Work function and density of states near the Fermi level across films with (001) faces

This entry records work function and density of states near the Fermi level for 14 films with (001) faces. None of the values are measured: each comes from an LDA calculation in Quantum ESPRESSO. Before these calculations, all structures were relaxed with PBE.

| crystal | crystal structure | film | work function (eV) | DOS within 0.2 eV of the Fermi level (states/eV per atom) |
|---|---|---|---|---|
| Pt3Rh2(001) | – | 10 Å, Rh at the surface | 5.5 | 2.122 |
| Cu2As(001) | P4/nmm | 17.8 Å | 5.0 | 0.414 |
| Fe5Ru2(001) | – | 10 Å, Ru at the surface | 5.0 | 1.096 |
| PtSi(001) | Pnma | 9.0 Å | 5.0 | 0.412 |
| Te(001) | Pm-3m | 6.4 Å | 4.9 | 0.776 |
| Mn3Cu2O5(001) | – | 11 Å, Cu at the surface | 4.9 | 0.438 |
| NiSi(001) | – | 11 Å, Si at the surface | 4.7 | 0.405 |
| WSi2(001) | I4/mmm | 7.9 Å | 4.7 | 0.639 |
| ZrC(001) | rock salt | 9.4 Å | 4.3 | 0.164 |
| Mo(001) | bcc | 6.3 Å | 4.2 | 1.298 |
| Ta2NbC3(001) | I4/mmm | 20.2 Å | 4.1 | 0.313 |
| ZrSi(001) | Cmcm | 9.4 Å | 3.8 | 0.334 |
| HfC(001) | rock salt | 4.7 Å | 3.5 | 0.134 |
| ZrN(001) | rock salt | 13.8 Å | 2.7 | 0.309 |

For work function, the extremes are Pt3Rh2(001) at 5.5 eV and ZrN(001) at 2.7 eV, the former being the largest and the latter the smallest in the set. There is a general tendency in the table for a larger work function to go with a higher density of states near the Fermi level, although it does not hold for every pair. Compare PtSi(001) and Mo(001). Although PtSi(001) has the larger work function (5.0 eV, with 4.2 eV for Mo(001)), its density of states near the Fermi level is lower, at 0.412 states/eV per atom against 1.298 states/eV per atom. Likewise for ZrC(001) and ZrSi(001), where ZrC(001) has the larger work function of the two at 4.3 eV (against 3.8 eV for ZrSi(001)) but a density of states near the Fermi level of 0.164 states/eV per atom, which is lower than the 0.334 states/eV per atom found for ZrSi(001).